### Densities of states near the Fermi level calculated for crystals of two elements

The following table contains calculated values of densities of states near the Fermi level for 11 crystals of two elements. The calculations were carried out in FLEUR with LDA. The structures were not relaxed in these calculations. They had already been relaxed with PBE. The column of mean atomic mass was not produced by the calculations. It is simply worked out from the formula.

```
crystal  structure  DOS within 0.2 eV of the Fermi level (states/eV per atom)  mean atomic mass (u)
ZrH2        I4/mmm                                                      0.216                 31.08
MgZn2         C2/c                                                      0.256                 51.69
AgAs2       I4/mmm                                                      0.321                 85.90
Li2Ga     P6_3/mmc                                                      0.347                 27.87
NiAs     NiAs type                                                      0.605                 66.81
Ni3Sb     P6_3/mmc                                                      0.834                 74.46
CrP           Pnma                                                      0.886                 41.48
FePd          R-3m                                                      0.934                 81.13
PtRu2         C2/c                                                      1.052                132.41
OsMo3        Pm-3n                                                      1.058                119.52
HfTi2         C2/m                                                      1.148                 91.41
```

Of all crystals in the table, HfTi2 has the highest density of states near the Fermi level, 1.148 states/eV per atom, while ZrH2 has the lowest density of states near the Fermi level, 0.216 states/eV per atom. In general, the mean atomic mass tends to be higher where the density of states near the Fermi level is higher. This is a tendency, not a strict rule. The trend does not hold everywhere. Compared with AgAs2, CrP has a higher density of states near the Fermi level (0.886 states/eV per atom against 0.321 states/eV per atom), but its mean atomic mass is lower (41.48 u against 85.90 u).